The values in the table were obtained from PBEsol calculations in the unnamed plane-wave code and cover the change in volume per atom, density of states near the Fermi level and distance to the site's neighbours of 9 point defects in crystals that contain nickel.

| crystal | crystal structure | defect | change in volume (%) | DOS within 0.4 eV of the Fermi level (states/eV per atom) | mean distance to neighbours (Å) |
|---|---|---|---|---|---|
| CoNi3Si8 | Cmmm | Ag-doped, cell of 24 atoms | 4.54 | 0.3 | 2.4906 |
| Al3CoNi2 | P-3m1 | 16.7% Au | 3.90 | 0.6 | 2.6067 |
| CoNiSi4 | P4/mmm | Pt-doped, cell of 24 atoms | 2.91 | 0.2 | 2.4388 |
| MnNi | CsCl type | Pt-doped, cell of 32 atoms | 1.54 | 0.8 | 2.5619 |
| In2NiAu | C2/m | 11.1% Pt | 0.98 | 0.4 | 2.7680 |
| Al2NiPt | I4/mmm | Ga-doped, cell of 32 atoms | 0.46 | 0.4 | 2.7882 |
| HfNi2Si2 | I4/mmm | As-doped, cell of 45 atoms | 0.40 | 0.5 | 2.3049 |
| AlNi | CsCl type | 12.5% Ga | 0.19 | 0.5 | 2.4824 |
| TaCo3Ni3Mo | Amm2 | V-doped, cell of 32 atoms | −1.14 | 0.8 | 2.4992 |

The density of states near the Fermi level did not follow the distance to the site's neighbours in any clear way across these crystals. Although their distance to the site's neighbours was almost equal, at 2.4824 Å for AlNi with 12.5% Ga and 2.4992 Å for V-doped TaCo3Ni3Mo, the density of states near the Fermi level differed clearly, with 0.5 states/eV per atom for AlNi with 12.5% Ga and 0.8 states/eV per atom for V-doped TaCo3Ni3Mo. Ga-doped Al2NiPt gave the largest distance to the site's neighbours of all the crystals listed (2.7882 Å), and As-doped HfNi2Si2 gave the smallest distance to the site's neighbours (2.3049 Å).